For a first look at crystals that contain lithium, the table shows the volume per atom and band gap of 8 of them, as calculated with rSCAN in VASP. The mean atomic mass only depends on which atoms are in the formula, so it is not part of the calculated results.

```
crystal             volume per atom (Å³)  band gap (eV)  mean atomic mass (u)
LiGa2Rh (Heusler)                   13.5          0.000                 62.32
Li2GaAu (F-43m)                     14.7          0.000                 70.14
LiTlCl3 (Fm-3m)                     33.6          1.083                 63.53
LiTaNbAgO6 (R3)                     11.6          2.427                 48.47
Li2AlFeO4 (Pmn2_1)                  10.4          2.507                 20.09
Li3AlGa2O6 (C2/m)                    8.0          2.663                 23.60
LiGaS2 (I-42d)                      19.9          3.607                 35.20
LiAlF4 (P-43m)                      11.4          8.162                 18.32
```

On average, the band gap is 4.444 eV for the 3 crystals that contain aluminium and 1.423 eV for the remaining ones. There is a tendency here: a larger band gap usually goes along with a lower mean atomic mass. LiGaS2 and Li2AlFeO4 go against this. With 3.607 eV, LiGaS2 has the larger band gap (for Li2AlFeO4 it is 2.507 eV), but the mean atomic mass of LiGaS2, 35.20 u, is higher than that of Li2AlFeO4, 20.09 u. A word of caution: whether all of these crystals can be made is not something these calculations can show. Some of them are only on paper.